**Band gap and formation energy of crystals of three elements**

We calculate the band gap and formation energy of 14 crystals of three elements. We use PBE and run the calculations in ABINIT 10.8.3. The table below shows the results. The formula fixes the mean atomic mass. The calculations do not produce it.

```
crystal	structure	band gap (eV)	formation energy (eV/atom)	mean atomic mass (u)
YAlO3	P6_3/mmc	3.583	-3.208	32.8
TaAlO4	I4_1/a	3.637	-2.839	45.3
SiGeO4	Pnc2	3.083	-2.019	27.5
CdCuF3	P2/m	0.836	-1.658	46.6
Ta6CN2	P312	0.000	-0.847	125.1
BaPd2As2	I4/mmm	0.000	-0.745	100.0
MgPb3Se4	R-3m	0.417	-0.711	120.2
Al4AsP3	P-43m	1.315	-0.595	34.5
Ti2NbSi6	C222	0.000	-0.563	39.7
GaCuS2	R3m	0.170	-0.413	49.3
NbW2Si6	C222	0.000	-0.373	69.9
Ti2AlSb	Pmmm	0.000	-0.299	61.1
AlCu2Ru	F-43m	0.000	-0.156	63.8
TiCu2Ag	Heusler	0.000	0.006	70.7
```

The formation energy of TiCu2Ag is 0.006 eV/atom. This is the highest value here. The lowest value belongs to YAlO3, at -3.208 eV/atom. The table shows a trend. The formation energy is usually lower in crystals whose band gap is larger. Ta6CN2 has a band gap of 0.000 eV and a formation energy of -0.847 eV/atom. GaCuS2 has a larger band gap, 0.170 eV. Its formation energy, -0.413 eV/atom, is nonetheless higher. This pair goes against the trend. Group the crystals. Those that contain oxygen (3 of them) average -2.689 eV/atom in formation energy. The remaining ones average -0.578 eV/atom.

Band gaps calculated with PBE are usually smaller than measured ones.